### Point defects in crystals that contain titanium: calculated defect formation energy and density of states near the Fermi level

We report the defect formation energy and density of states near the Fermi level of 16 point defects in crystals that contain titanium. Each value was calculated with r2SCAN, as implemented in GPAW.

```
crystal     crystal structure                                      defect  defect formation energy (eV)  DOS within 0.4 eV of the Fermi level (states/eV per atom)
Zr3TiC4                 Pm-3m                Ti vacancy, cell of 31 atoms                           8.3                                                       0.28
ZrTiH4                   C2/m            C interstitial, cell of 25 atoms                           1.6                                                       0.35
TiNbB4                 P6/mmm            C interstitial, cell of 25 atoms                           6.1                                                       0.23
TiTaMo2Si8               C222                Mo vacancy, cell of 23 atoms                           3.0                                                       0.31
Ti2Ag2SiGe             Pmn2_1  Ti vacancy (7-fold site), cell of 23 atoms                           1.7                                                       0.63
TiNbC2                   R-3m                 C vacancy, cell of 27 atoms                           0.5                                                       0.28
TiN                 rock salt            H interstitial, cell of 33 atoms                           2.5                                                       0.40
TiSi2                    Cmcm                Ti vacancy, cell of 29 atoms                           3.0                                                       0.26
TiTaRe2               Heusler         Ti-on-Ta antisite, cell of 32 atoms                           0.2                                                       0.55
TiWN2                    P3m1   W vacancy (site 2 of 2), cell of 31 atoms                           1.1                                                       0.52
ZrTi4N5                  C2/m  Ti vacancy (site 2 of 2), cell of 29 atoms                           2.9                                                       0.32
TiSi                     Cmmm            H interstitial, cell of 33 atoms                           0.7                                                       0.53
ZrTi2N3                 P-3m1                Ti vacancy, cell of 23 atoms                           3.5                                                       0.34
TiAlWC                  P-6m2          W-on-Ti antisite, cell of 32 atoms                           1.5                                                       0.44
ZrHfTiN3                 P3m1                Zr vacancy, cell of 23 atoms                           2.4                                                       0.31
Ti                        hcp            H interstitial, cell of 37 atoms                          -0.5                                                       1.06
```

A higher density of states near the Fermi level is, in most cases, accompanied by a lower defect formation energy. The trend does not hold for the H interstitial in TiN and the C vacancy in TiNbC2. Although the density of states near the Fermi level of the H interstitial in TiN is higher (0.40 states/eV per atom compared with 0.28 states/eV per atom), its defect formation energy is higher, at 2.5 eV against 0.5 eV. Of the crystals in the table, the H interstitial in Ti has the highest density of states near the Fermi level (1.06 states/eV per atom) and the C interstitial in TiNbB4 the lowest density of states near the Fermi level (0.23 states/eV per atom).